## Table of volume per atom and density for crystals of space group Pmm2 that contain nitrogen

The table lists volume per atom and density for 10 crystals of space group Pmm2 that contain nitrogen, calculated with PET-OMat-S in UPET 0.3.1.

| crystal | volume per atom (Å³) | density (g/cm³) |
|---|---|---|
| Ti2CN | 10.28 | 4.918 |
| YSc3AlInN6 | 11.93 | 5.215 |
| In2B2AsN3 | 14.05 | 5.440 |
| Sc5In3N8 | 12.09 | 5.848 |
| AlIn3N4 | 14.55 | 6.100 |
| TiMoN2 | 9.87 | 7.227 |
| Nb7MoN8 | 10.81 | 8.243 |
| NbMoN2 | 10.61 | 8.484 |
| HfNb7C2N6 | 11.24 | 8.648 |
| Hf3TiN4 | 11.22 | 11.831 |

At 14.55 Å³, the volume per atom of AlIn3N4 is the largest volume per atom in the table. At 9.87 Å³, that of TiMoN2 is the smallest volume per atom. The volume per atom does not follow the density in any clear way here.

Dividing the mean atomic mass in u by the volume per atom in Å³ and multiplying by 1.6605 gives the density in g/cm³. Mean volume per atom: 13.16 Å³ for the 4 crystals that contain indium, 10.67 Å³ for the rest.